Surface energy and mean nearest-neighbour distance of films with (11-20) faces

The following table gathers 10 films with (11-20) faces. For each of them, the surface energy and mean nearest-neighbour distance were obtained by calculation with PET-OMAD-S in UPET.

```
crystal           crystal structure   film  surface energy (J/m²)  mean nearest-neighbour distance (Å)
GaAlN2(11-20)                  R-3m  5.8 Å                   2.35                                1.931
YScAlN3(11-20)                 P3m1  6.4 Å                   2.01                                2.006
Al3GaP2N2(11-20)               P3m1  7.0 Å                   0.61                                2.023
HfTiCN(11-20)                   R3m  7.8 Å                   3.31                                2.075
Y2ScAlN4(11-20)                 R3m  8.2 Å                   2.14                                2.131
Si3Ge4C(11-20)                 P3m1  5.7 Å                   0.86                                2.207
GaInBAs3(11-20)                P3m1  5.8 Å                   0.32                                2.245
Mg2ZnTe2S(11-20)               P3m1  4.3 Å                   0.17                                2.491
CsCd4P3(11-20)                 R-3m  6.5 Å                   0.49                                2.679
LiSbTe2(11-20)                 R-3m  4.3 Å                   0.22                                2.738
```

The mean nearest-neighbour distance tends to run against the surface energy. Crystals whose surface energy is higher mostly show a smaller mean nearest-neighbour distance, though not in every case. The tendency does not hold for HfTiCN(11-20) and YScAlN3(11-20). Here the crystal with the higher surface energy, HfTiCN(11-20) (3.31 J/m² against 2.01 J/m²), has the larger mean nearest-neighbour distance: 2.075 Å against 2.006 Å. Averaged over the 5 crystals that contain nitrogen, the surface energy comes to 2.08 J/m², compared with 0.41 J/m² for the rest.